# Table of change in volume per atom and gap between filled and empty levels for a set of sulfur-doped crystals that contain selenium

The table below lists the change in volume per atom and gap between filled and empty levels of 9 sulfur-doped crystals that contain selenium, all calculated with PBE+D3(BJ) in the unnamed plane-wave code.

\begin{tabular}{lrrrr}
\hline
crystal & crystal structure & defect & change in volume (\%) & gap between filled and empty levels (eV) \\
\hline
In2TeSe & P1 & S-doped, cell of 32 atoms & -0.60 & 0.461 \\
InSe & P6\_3/mmc & S-doped, cell of 32 atoms & -0.63 & 0.385 \\
Ga3InTeSe3 & P3m1 & S-doped, cell of 32 atoms & -0.66 & 0.238 \\
Ga4Te3Se & P3m1 & S-doped, cell of 32 atoms & -0.68 & 0.289 \\
Ga4TeSe3 & P3m1 & S-doped, cell of 32 atoms & -0.71 & 0.554 \\
WMoSe4 & P-6m2 & S-doped, cell of 24 atoms & -0.71 & 0.788 \\
ScSbTeSe2 & R3m & S-doped, cell of 35 atoms & -0.91 & 0.560 \\
WMoTe2Se2 & P3m1 & S-doped, cell of 24 atoms & -1.51 & 0.504 \\
GaIn3TeSe3 & P3m1 & S-doped, cell of 32 atoms & -1.54 & 0.151 \\
\hline
\end{tabular}

Sorting by change in volume per atom leaves the gap between filled and empty levels without a clear pattern. Of all the crystals, 4 contain gallium. Their mean gap between filled and empty levels is 0.308 eV, against 0.540 eV for the remaining ones. Close in change in volume per atom (−1.51 % and −1.54 %), S-doped WMoTe2Se2 and S-doped GaIn3TeSe3 still end up well apart in gap between filled and empty levels (0.504 eV and 0.151 eV).